Change in volume per atom and distance to the site's neighbours for point defects in crystals that contain selenium

This table holds calculated change in volume per atom and distance to the site's neighbours for 11 point defects in crystals that contain selenium. The method was PBEsol, and the program was the unnamed code.

| crystal | crystal structure | defect | change in volume (%) | mean distance to neighbours (Å) |
|---|---|---|---|---|
| PdSeS | Pca2_1 | As-doped, cell of 24 atoms | −5.9 | 2.436 |
| PbSe | rock salt | 12.5% Na | −2.6 | 3.003 |
| Cu3SbSe4 | I-42m | P-doped, cell of 32 atoms | −2.4 | 2.351 |
| Sn3Te2Se | P-3m1 | As-doped, cell of 24 atoms | −1.0 | 2.914 |
| Pb3SeS2 | I4/mmm | P-doped, cell of 30 atoms | −0.8 | 2.894 |
| Cd3TeSe2 | P3m1 | S-doped, cell of 54 atoms | −0.5 | 2.568 |
| CdSe | Cmc2_1 | 6.25% As, −0.8% biaxial strain in the (11-20) plane | −0.1 | 2.566 |
| Zn5Te4Se | R3m | Au-doped, cell of 40 atoms | 0.2 | 2.672 |
| Ag2SnTe2Se | Cm | Cd-doped, cell of 36 atoms | 0.9 | 2.784 |
| BaScCuSe3 | Cmcm | I-doped, cell of 36 atoms | 1.9 | 2.811 |
| Cd3SeS2 | P-3m1 | 12.5% Bi | 3.9 | 2.903 |

Sorting by change in volume per atom does not sort the distance to the site's neighbours in any clear way.